### Films with (10-10) faces: computed band gap, mean nearest-neighbour distance and electron affinity

We look at 8 films with (10-10) faces in this table. The band gap, mean nearest-neighbour distance and electron affinity were calculated with PBEsol, using Quantum ESPRESSO 7.5.

```
crystal,crystal structure,film,band gap (eV),mean nearest-neighbour distance (Å),electron affinity (eV)
Al4As3P(10-10),–,"14 Å, P at the surface",1.5,2.40,3.99
K2GeF6(10-10),P-3m1,19.5 Å,6.0,2.03,1.41
AlGa5N6(10-10),P31m,9.5 Å,2.1,1.89,3.92
ZnSe(10-10),wurtzite,3.4 Å,2.3,2.37,3.44
CdSe(10-10),–,"11 Å, Se at the surface",1.1,2.59,4.55
AlP(10-10),wurtzite,13.4 Å,1.6,2.33,4.06
BaCl2(10-10),P-62m,13.9 Å,4.6,3.04,2.24
Sc2GaN3(10-10),P-3m1,5.4 Å,2.0,1.96,3.28
```

CdSe(10-10) has the largest electron affinity in the table, at 4.55 eV. K2GeF6(10-10) has the smallest electron affinity, at 1.41 eV. The band gap and the electron affinity mostly move in opposite directions here. Where the band gap is larger, the electron affinity is usually smaller. AlGa5N6(10-10) and Sc2GaN3(10-10) break the pattern. AlGa5N6(10-10) has the larger band gap, at 2.1 eV against 2.0 eV. Its electron affinity, 3.92 eV, is larger than the 3.28 eV of Sc2GaN3(10-10). The mean electron affinity is 3.99 eV for the 3 crystals that contain aluminium. It is 2.98 eV for all the others.